So what's in the table: 10 crystals that contain lithium, with mean nearest-neighbour distance, effective hole mass and density for each, worked out using RPBE in SIESTA 5.4.2.

```
crystal,mean nearest-neighbour distance (Å),hole mass (mₑ),density (g/cm³)
LiZrHfBiO6 (I-4),2.18,1.547,7.0
LiTaO3 (R-3),1.98,1.937,6.6
LiYZrHfO6 (I-4),2.17,1.230,5.8
Li2TaNbO6 (R3),1.95,2.012,5.7
LiScZrHfO6 (I-4),2.15,1.292,5.4
LiPtClO6 (P312),1.90,1.414,5.3
Li2ZnGe2O6 (P2),1.84,4.375,3.2
Na3Li3Sb2 (P3m1),3.00,0.320,2.6
Na3Li3As2 (P3m1),2.82,0.284,2.2
Na3Li3P2 (P3m1),2.73,0.479,1.5
```

Of all the crystals listed, Li2ZnGe2O6 comes out with the largest effective hole mass, 4.375 mₑ, while Na3Li3As2 has the smallest, 0.284 mₑ. Crystals with a larger mean nearest-neighbour distance mostly have a smaller effective hole mass. LiZrHfBiO6 and LiScZrHfO6 don't follow the trend. The mean nearest-neighbour distance of LiZrHfBiO6 is 2.18 Å, that of LiScZrHfO6 2.15 Å, yet LiZrHfBiO6 has the larger effective hole mass: 1.547 mₑ against 1.292 mₑ. Here effective hole mass neither rises nor falls all the way as one element moves down its group: Na3Li3P2 0.479 mₑ, Na3Li3As2 0.284 mₑ, Na3Li3Sb2 0.320 mₑ. Take the 7 crystals that contain oxygen: mean effective hole mass 1.972 mₑ. The others: mean effective hole mass 0.361 mₑ.